Listed below are 10 crystals that contain tin with their density and mean nearest-neighbour distance, calculated in GPAW 26.7.0 at the LDA level. Unlike the other columns, the mean atomic mass comes directly from the formula.

```json
[
  {"crystal": "LaYSn6", "structure": "Fm-3m", "density (g/cm³)": 7.81, "mean nearest-neighbour distance (Å)": 3.281, "mean atomic mass (u)": 117.51},
  {"crystal": "SiSn", "structure": "rock salt", "density (g/cm³)": 5.74, "mean nearest-neighbour distance (Å)": 2.770, "mean atomic mass (u)": 73.40},
  {"crystal": "ZrNi2Sn", "structure": "Heusler", "density (g/cm³)": 9.30, "mean nearest-neighbour distance (Å)": 2.668, "mean atomic mass (u)": 81.83},
  {"crystal": "Cu2AgAuSn2", "structure": "I4mm", "density (g/cm³)": 10.76, "mean nearest-neighbour distance (Å)": 2.643, "mean atomic mass (u)": 111.56},
  {"crystal": "AlFe2Sn", "structure": "Heusler", "density (g/cm³)": 8.49, "mean nearest-neighbour distance (Å)": 2.538, "mean atomic mass (u)": 64.35},
  {"crystal": "TiNiSn", "structure": "half-Heusler", "density (g/cm³)": 7.65, "mean nearest-neighbour distance (Å)": 2.513, "mean atomic mass (u)": 75.09},
  {"crystal": "Sc4CdSnC2", "structure": "P-6m2", "density (g/cm³)": 5.24, "mean nearest-neighbour distance (Å)": 2.466, "mean atomic mass (u)": 54.37},
  {"crystal": "Si5Sn", "structure": "C2/m", "density (g/cm³)": 3.31, "mean nearest-neighbour distance (Å)": 2.365, "mean atomic mass (u)": 43.19},
  {"crystal": "Ti3SnC", "structure": "Pm-3m", "density (g/cm³)": 6.33, "mean nearest-neighbour distance (Å)": 2.252, "mean atomic mass (u)": 54.86},
  {"crystal": "MgZnSn2O6", "structure": "R3", "density (g/cm³)": 6.42, "mean nearest-neighbour distance (Å)": 2.008, "mean atomic mass (u)": 42.31}
]
```

In the table, the mean nearest-neighbour distance of LaYSn6 (3.281 Å) is the largest, and that of MgZnSn2O6 (2.008 Å) the smallest. Across the table, the mean nearest-neighbour distance mostly increases with the mean atomic mass. The tendency does not hold for Cu2AgAuSn2 compared with SiSn. Although the mean atomic mass of Cu2AgAuSn2 is higher, at 111.56 u against 73.40 u, its mean nearest-neighbour distance of 2.643 Å is smaller than the 2.770 Å of SiSn. LDA tends to underestimate volumes slightly. The resulting densities are therefore slightly overestimated.